Distance to the site's neighbours and substitution energy of point defects in crystals that contain silicon

Using SevenNet 0.13.0 at the SevenNet-0+D3(BJ) level, we have calculated the distance to the site's neighbours and substitution energy of 13 point defects in crystals that contain silicon, and the table below sets them side by side.

```json
[
  {"crystal": "SiS2", "crystal structure": "P2_1/c", "defect": "Bi-doped, cell of 36 atoms", "mean distance to neighbours (Å)": 2.663, "substitution energy (eV)": 2.048},
  {"crystal": "Mg2Si2AsP3", "crystal structure": "C2", "defect": "Sb-doped, cell of 32 atoms", "mean distance to neighbours (Å)": 2.652, "substitution energy (eV)": 0.975},
  {"crystal": "WMoSi4", "crystal structure": "P2", "defect": "Nb-doped, cell of 36 atoms", "mean distance to neighbours (Å)": 2.630, "substitution energy (eV)": -0.524},
  {"crystal": "CrSi2", "crystal structure": "P6_422", "defect": "P-doped, cell of 27 atoms", "mean distance to neighbours (Å)": 2.481, "substitution energy (eV)": -0.015},
  {"crystal": "SiGeO4", "crystal structure": "Cmmm", "defect": "Cl-doped, cell of 24 atoms", "mean distance to neighbours (Å)": 2.351, "substitution energy (eV)": 4.929},
  {"crystal": "ZnCdSiO4", "crystal structure": "I2_12_12_1", "defect": "P-doped, cell of 28 atoms", "mean distance to neighbours (Å)": 2.219, "substitution energy (eV)": 4.505},
  {"crystal": "Hf2SiGeO8", "crystal structure": "I-4", "defect": "Ta-doped, cell of 24 atoms", "mean distance to neighbours (Å)": 2.166, "substitution energy (eV)": 3.101},
  {"crystal": "CaMgSi2O6", "crystal structure": "C2/c", "defect": "Zn-doped, cell of 40 atoms", "mean distance to neighbours (Å)": 2.111, "substitution energy (eV)": 3.248},
  {"crystal": "Al2SiO5", "crystal structure": "Pnnm", "defect": "Zn-doped, cell of 32 atoms", "mean distance to neighbours (Å)": 1.975, "substitution energy (eV)": 5.822},
  {"crystal": "ScNbSi2O8", "crystal structure": "I-4m2", "defect": "In-doped, cell of 36 atoms", "mean distance to neighbours (Å)": 1.971, "substitution energy (eV)": 6.885},
  {"crystal": "Si2GeN4", "crystal structure": "Cc", "defect": "Ga-doped, cell of 28 atoms", "mean distance to neighbours (Å)": 1.896, "substitution energy (eV)": 0.644},
  {"crystal": "Si3N4", "crystal structure": "P31c", "defect": "O-doped, cell of 28 atoms", "mean distance to neighbours (Å)": 1.813, "substitution energy (eV)": -1.056},
  {"crystal": "SiC", "crystal structure": "I-4m2", "defect": "B-doped, −1.2% biaxial strain in the (001) plane, cell of 32 atoms", "mean distance to neighbours (Å)": 1.747, "substitution energy (eV)": 1.667}
]
```

Within this set of crystals, the substitution energy and the distance to the site's neighbours vary without any clear connection between them. Here the defects are neutral, and any atoms added or removed are exchanged with the pure elements when computing their energies.